This entry covers 11 crystals of three elements. Their minimum direct gaps come from M11-L calculations run in VASP 6.6.1. Each crystal structure had first been relaxed with r2SCAN, and these calculations build on that. The mean atomic mass in the table is not a calculated result. It follows directly from the formula.

```
crystal  structure  mean atomic mass (u)  minimum direct gap (eV)
LaBiO4        C2/c                 68.65                    1.333
ZnSiAs2      I-42d                 60.83                    1.703
HfGe5N8       R-3m                 46.69                    0.936
AlCuO2    P6_3/mmc                 30.63                    3.255
SiGe5N8       R-3m                 35.95                    2.457
NaZnP       P4/nmm                 39.78                    1.044
ZrSiO4    I4_1/amd                 30.55                    5.207
YBiO4         C2/c                 60.31                    1.173
NaMgP       P4/nmm                 26.09                    1.819
Ge2PN3        P2_1                 36.38                    1.471
Si2PN3        P2_1                 21.53                    2.859
```

As a rule, the minimum direct gap goes down as the mean atomic mass goes up, though not in every case. LaBiO4 does not fit this tendency. Its mean atomic mass is higher than that of HfGe5N8 (68.65 u against 46.69 u), yet its minimum direct gap is larger (1.333 eV against 0.936 eV).